# Results for crystals that contain lithium: Young's modulus and elastic constant C12

The following table gives the Young's modulus and elastic constant C12 for 10 crystals that contain lithium. The values are results of SevenNet-l3i5 calculations run in SevenNet 0.13.0. The mean atomic mass is obtained from the formula of each compound and is therefore not an outcome of the calculations.

| crystal | structure | Young's modulus (GPa) | mean atomic mass (u) | C12 (GPa) |
|---|---|---|---|---|
| Li2TaNbSe6 | R3 | 30.9 | 76.16 | 22.86 |
| LiPd2Ge | Heusler | 57.6 | 73.10 | 120.42 |
| Li3SbTe3S | R3m | 13.5 | 69.68 | 9.51 |
| LiBeCuIr | F-43m | 156.4 | 67.93 | 172.65 |
| Li2Lu | cubic Laves | 34.6 | 62.95 | 23.77 |
| LiBiO2 | R-3m | 48.9 | 61.98 | 75.69 |
| NaLi2Sb | Heusler | 26.8 | 39.66 | 22.44 |
| CaLiAlCu | F-43m | 45.6 | 34.39 | 42.22 |
| LiNbO3 | R-3c | 202.8 | 29.57 | 77.94 |
| KLi2AsO4 | I-42m | 71.9 | 23.99 | 41.50 |

Crystals with a higher elastic constant C12 tend to have a higher Young's modulus as well, although the relation is not strict. Against this tendency, LiBiO2 has a higher elastic constant C12 than KLi2AsO4 (75.69 GPa and 41.50 GPa) but a lower Young's modulus (48.9 GPa and 71.9 GPa). The highest Young's modulus in the table belongs to LiNbO3 (202.8 GPa), whereas the lowest Young's modulus is found for Li3SbTe3S (13.5 GPa). The 3 crystals that contain oxygen have a mean Young's modulus of 107.9 GPa, compared with 52.2 GPa for the remaining ones.